**Data brief on crystals that contain gallium: density and mean nearest-neighbour distance**

The table holds calculated density and mean nearest-neighbour distance for 10 crystals that contain gallium. All runs used SevenNet-l3i5 in SevenNet.

```
crystal       structure  density (g/cm³)  mean nearest-neighbour distance (Å)
Li4AlGa2InO8         C2            3.765                                 1.88
AlGaCu2O4          P312            5.550                                 1.90
Li2GaInO4        C222_1            4.231                                 1.92
AlGaIn2N4           I-4            5.913                                 1.99
MgGa4CdO8         F-43m            5.649                                 2.03
GaBP2             P-4m2            3.929                                 2.06
TaGaSn2O6        P4/mmm            7.565                                 2.12
Ga3InP4              Cm            4.178                                 2.40
Ga3AlAs4           P3m1            4.681                                 2.48
Al3Ga2InSb6          Cm            4.747                                 2.70
```

The largest mean nearest-neighbour distance in the table belongs to Al3Ga2InSb6, at 2.70 Å, and the smallest to Li4AlGa2InO8, at 1.88 Å. Sorting by mean nearest-neighbour distance does not bring the density into any recognisable order. The mean nearest-neighbour distance hardly differs between MgGa4CdO8 (2.03 Å) and GaBP2 (2.06 Å), while the density does, at 5.649 g/cm³ against 3.929 g/cm³.